**Comparing indium-doped crystals that contain carbon by maximum gap near the Fermi level, distance to the site's neighbours and substitution energy**

Here we collect 6 indium-doped crystals that contain carbon and their maximum gap near the Fermi level, distance to the site's neighbours and substitution energy. Every value was calculated with PBE, using GPAW.

```
crystal	crystal structure	defect	max. gap near the Fermi level (eV)	mean distance to neighbours (Å)	substitution energy (eV)
Si4SnC5	P3m1	In-doped, cell of 40 atoms	0.853	2.14	0.7
SiC	I-4m2	In-doped, +0.5% biaxial strain in the (001) plane, cell of 32 atoms	1.292	2.15	4.2
Si5GeSnC5	R3	In-doped, cell of 24 atoms	1.005	2.17	3.3
Si5SnC6	P3m1	In-doped, cell of 36 atoms	1.321	2.19	3.2
GeSiC2	R3m	In-doped, cell of 28 atoms	0.287	2.21	1.9
SiSnC2	R3m	In-doped, cell of 28 atoms	1.268	2.26	2.3
```

Of all crystals in the table, In-doped SiC has the highest substitution energy (4.2 eV) and In-doped Si4SnC5 the lowest substitution energy (0.7 eV). On the whole, the substitution energy and the maximum gap near the Fermi level go up together: a higher substitution energy tends to come with a larger maximum gap near the Fermi level. In-doped SiC and In-doped Si5SnC6 do not follow this. The substitution energy of In-doped SiC is higher (4.2 eV versus 3.2 eV), but its maximum gap near the Fermi level of 1.292 eV is smaller than the 1.321 eV of In-doped Si5SnC6. Defects are treated as neutral throughout, and their energies are for atoms exchanged with the pure elements.